## Calculated work function and density of states near the Fermi level in sheets that contain titanium

Calculated work function and density of states near the Fermi level are given here for 13 sheets that contain titanium. The method is PBE, and the program is GPAW. The crystal structures had been relaxed beforehand with PBEsol.

| crystal | work function (eV) | DOS within 0.2 eV of the Fermi level (states/eV per atom) |
|---|---|---|
| TiSnS4 | 6.251 | 0.134 |
| ZrTiSe4 | 5.297 | 0.193 |
| TiSnSe4 | 5.668 | 0.202 |
| Ti2Se3S | 5.315 | 0.236 |
| TiReS4 | 5.806 | 0.303 |
| Hf2TiMoS8 | 5.743 | 0.496 |
| TiMoS4 | 6.114 | 0.544 |
| TiMoSe4 | 5.552 | 0.550 |
| TiVS4 | 5.563 | 0.559 |
| TiVO4 | 6.366 | 0.570 |
| TiTaTe2S2 | 4.574 | 0.588 |
| TiTaS4 | 5.979 | 0.639 |
| TiWTe4 | 4.878 | 0.708 |

Sorting the table by the density of states near the Fermi level does not bring the work functions into any clear order.